**Band gaps for a set of crystals that contain nitrogen**

Calculations with BLYP in VASP supply the band gaps of 12 crystals that contain nitrogen, and these values make up the table below. All structures entered the calculations in the form obtained from an earlier relaxation with PBE. It should be kept in mind that the mean atomic mass follows from the formula alone and is not a computed result.

```
crystal     structure  mean atomic mass (u)  band gap (eV)
Si3N4           I-43d                 20.04            4.2
Al3PN2         Cmc2_1                 23.32            2.7
YAl10InN12        P-1                 26.73            3.6
SiGeN2O            Cm                 28.95            3.3
Zr3Si3N8          P-6                 33.57            2.2
Cr2MoN3         P-62m                 40.33            0.0
YScN2          P4/mmm                 40.47            0.2
KCuMoN2         P-4m2                 45.32            0.0
TiNb5N6          Cmmm                 49.70            0.0
Hf3Si3N8          P-6                 52.27            2.3
ZrMoN2          P-6m2                 53.80            0.0
TiTaN2          P-6m2                 64.21            0.0
```

A larger band gap is generally accompanied by a lower mean atomic mass in this table. The tendency does not hold in every case. Compare Hf3Si3N8 and Cr2MoN3: the former has the larger band gap (2.3 eV against 0.0 eV), but its mean atomic mass is higher (52.27 u against 40.33 u). The 4 crystals that contain silicon have a mean band gap of 3.0 eV, the others one of 0.8 eV.

Calculations of this kind leave open whether every one of these crystals can be made, and some of them exist only on paper.